Calculations with PET-MAD-S 1.6 in UPET 0.3.1 give the elastic constant C11 and mean nearest-neighbour distance for the 13 crystals that contain gallium in the table below.

```
crystal             C11 (GPa)  mean nearest-neighbour distance (Å)
GaAlSb2 (P-4m2)          91.4                                2.668
GaBP2 (P3m1)            212.9                                2.079
AlGa3Bi4 (P-43m)         61.7                                2.755
AlGaIn2O6 (R3)          359.8                                1.975
Sc3Al3Ga2N8 (P3m1)      290.2                                1.948
Ga4InAsP4 (R3m)         135.1                                2.387
GaAlN2 (P-4m2)          400.1                                1.907
Al2GaN3 (I-4m2)         402.2                                1.902
Ga2CS (R-3m)            286.2                                2.277
Hf2GaC (R-3m)           297.2                                2.431
Al2GaAs3 (P3m1)         128.0                                2.456
GaCuTe2 (I-42d)          71.1                                2.592
GaCuAu2 (Heusler)       120.2                                2.703
```

The mean nearest-neighbour distance is largest for AlGa3Bi4, at 2.755 Å, and smallest for Al2GaN3, at 1.902 Å. If we compare two crystals, the one with the higher elastic constant C11 will in most cases have the smaller mean nearest-neighbour distance. Hf2GaC and GaBP2 go against the tendency. Although the elastic constant C11 of Hf2GaC is higher (297.2 GPa versus 212.9 GPa), its mean nearest-neighbour distance is larger than that of GaBP2 (2.431 Å versus 2.079 Å). A further exception is found for GaCuAu2 and GaCuTe2. The elastic constant C11 of GaCuAu2 is higher (120.2 GPa against 71.1 GPa), but its mean nearest-neighbour distance of 2.703 Å is larger than the 2.592 Å of GaCuTe2.